## Calculated static permittivity, band gap and electronic permittivity for crystals of space group P-4m2 that contain selenium

This file covers 6 crystals of space group P-4m2 that contain selenium. Their static permittivity, band gap and electronic permittivity are results of calculations with PBE in VASP, not measured values.

```
crystal  static relative permittivity  band gap (eV)  electronic relative permittivity
Be2SeS                              8            2.5                               5.7
Zn2SeS                             10            1.5                               6.6
Mg2SeS                              7            2.8                               4.3
Mg2TeSe                             8            1.9                               5.1
K3NaSe2                            10            2.0                               3.5
MgZnSe2                             9            1.7                               5.8
```

Of the crystals listed, Mg2SeS has the largest band gap (2.8 eV) and Zn2SeS the smallest (1.5 eV). Crystals with a higher electronic permittivity tend to have a smaller band gap, although the relation is not strict. One case that departs from this is Be2SeS, whose electronic permittivity of 5.7 exceeds the 5.1 of Mg2TeSe, while its band gap of 2.5 eV is larger than the 1.9 eV of Mg2TeSe.